Maximum shift of a host atom and outward shift of the neighbours of chlorine vacancies in crystals that contain chlorine

This table covers 15 chlorine vacancies in crystals that contain chlorine. For each crystal it gives maximum shift of a host atom and outward shift of the neighbours. The values come from MACE-MPA-0+D3(BJ) calculations run in MACE.

| crystal | crystal structure | defect | max. shift of a host atom (Å) | mean outward shift of neighbours (Å) |
|---|---|---|---|---|
| HfTiCl8 | P2 | Cl vacancy (site 3 of 4), cell of 29 atoms | 0.640 | 0.48 |
| ScCl3 | R-3 | Cl vacancy, +1.5% biaxial strain in the (0001) plane, cell of 31 atoms | 0.463 | 0.41 |
| ScAlCl6 | R3 | Cl vacancy (site 2 of 2), cell of 31 atoms | 0.383 | 0.35 |
| KLaCl4 | R-3m | Cl vacancy (4-fold site), cell of 23 atoms | 0.378 | 0.29 |
| AlCl3 | C2/m | Cl vacancy (site 1 of 2), −1.5% biaxial strain in the (001) plane, cell of 31 atoms | 0.291 | 0.29 |
| BiTeCl | P6_3mc | Cl vacancy, cell of 23 atoms | 0.226 | -0.13 |
| MgCl2 | CdI2 type | Cl vacancy, +1% biaxial strain in the (0001) plane, cell of 26 atoms | 0.203 | 0.20 |
| Li6MgCl8 | Fm-3m | Cl vacancy (6-fold site), cell of 29 atoms | 0.195 | 0.18 |
| LiCl | rock salt | Cl vacancy, cell of 31 atoms | 0.193 | 0.19 |
| Li6ZnCl8 | Fm-3m | Cl vacancy (6-fold site), cell of 29 atoms | 0.187 | 0.17 |
| HfNCl | Pmmn | Cl vacancy, cell of 23 atoms | 0.149 | 0.10 |
| RbNiCl3 | P6_3/mmc | Cl vacancy, cell of 29 atoms | 0.140 | 0.14 |
| Zr4BrN4Cl3 | – | Cl vacancy (site 1 of 2), sheet, cell of 35 atoms | 0.132 | 0.11 |
| Mg2BrCl3 | P3m1 | Cl vacancy (site 2 of 3), cell of 23 atoms | 0.130 | 0.13 |
| Ba2BiSbCl2O4 | Amm2 | Cl vacancy (4-fold site), cell of 29 atoms | 0.078 | 0.06 |

The maximum shift of a host atom and the outward shift of the neighbours mostly rise together. Where the maximum shift of a host atom is larger, the outward shift of the neighbours is usually larger too. Compare the Cl vacancy in BiTeCl with the Cl vacancy in RbNiCl3. The maximum shift of a host atom is 0.226 Å for the Cl vacancy in BiTeCl and 0.140 Å for the Cl vacancy in RbNiCl3, so it is larger for the Cl vacancy in BiTeCl. The outward shift of the neighbours is -0.13 Å for the Cl vacancy in BiTeCl and 0.14 Å for the Cl vacancy in RbNiCl3, which is smaller for the Cl vacancy in BiTeCl. The largest maximum shift of a host atom in the table is that of the Cl vacancy in HfTiCl8, 0.640 Å. The smallest is that of the Cl vacancy in Ba2BiSbCl2O4, 0.078 Å.